## Minimum direct gaps for a set of crystals of space group P4/mmm that contain oxygen

For 12 crystals of space group P4/mmm that contain oxygen, the minimum direct gaps were calculated with HSE03 using VASP 6.6.1. The results are given in the table. All crystal structures were relaxed beforehand with PBEsol. The mean atomic mass in the table is determined by the composition alone and is not an output of the calculations.

\begin{tabular}{lrr}
\hline
crystal & minimum direct gap (eV) & mean atomic mass (u) \\
\hline
Ba2ZrTiO6 & 3.16 & 50.97 \\
ZrPbSeO2 & 1.44 & 81.88 \\
TiSnPb2O6 & 2.82 & 67.70 \\
Ba2ScTaO6 & 2.26 & 59.66 \\
KLaTi2O6 & 3.26 & 36.97 \\
HfTiPb2O6 & 2.61 & 73.68 \\
KScTi2O6 & 3.24 & 27.58 \\
ScTaSn2O6 & 2.31 & 55.93 \\
SrTi2PbO6 & 2.54 & 48.65 \\
Rb4KNaAu2O2 & 1.24 & 82.99 \\
Ca2ScTaO6 & 3.13 & 40.21 \\
La2ScAlO6 & 4.12 & 44.58 \\
\hline
\end{tabular}

A higher mean atomic mass is mostly accompanied by a smaller minimum direct gap in this table. TiSnPb2O6 and ScTaSn2O6 do not follow this trend. TiSnPb2O6 has the higher mean atomic mass (67.70 u against 55.93 u), but its minimum direct gap is larger (2.82 eV against 2.31 eV). With 4.12 eV, the minimum direct gap of La2ScAlO6 is the largest in the set. With 1.24 eV, that of Rb4KNaAu2O2 is the smallest.